**Band gap, work function and surface energy, calculated for films that contain scandium**

The table gives band gap, work function and surface energy for 12 films that contain scandium, calculated with PBEsol in Quantum ESPRESSO.

```
crystal          crystal structure    film  band gap (eV)  work function (eV)  surface energy (J/m²)
Sc3CoC4(100)                  Immm   8.5 Å           0.00                 3.9                  2.440
YScIn2N4(11-20)               R-3m   5.0 Å           0.00                 3.8                  2.211
ScVSiGe(010)                Pmc2_1  10.1 Å           0.00                 4.3                  2.097
ScHfSi(10-10)             P6_3/mmc  12.1 Å           0.00                 3.4                  1.754
ScVAl2(110)                   Pmmm   6.9 Å           0.00                 3.9                  1.589
ScPdSb(110)           half-Heusler  11.1 Å           0.00                 3.9                  1.403
ScCu(010)                     Cmcm  14.8 Å           0.00                 3.5                  1.293
Sc2In(11-20)              P6_3/mmc  10.0 Å           0.00                 3.8                  1.268
ScIrSi3(100)                  I4mm   8.1 Å           0.00                 4.5                  1.256
ScVGe4(110)                   F222   4.3 Å           0.00                 4.2                  1.127
Y2Sc2AlPN4(010)               Imm2   9.1 Å           0.00                 2.8                  1.007
ScBi(001)                rock salt   9.0 Å           0.00                 4.1                  0.594
```

Sc3CoC4(100) has the highest surface energy in the table, 2.440 J/m². The lowest belongs to ScBi(001), with 0.594 J/m². Knowing the surface energy of a crystal here says little about its work function.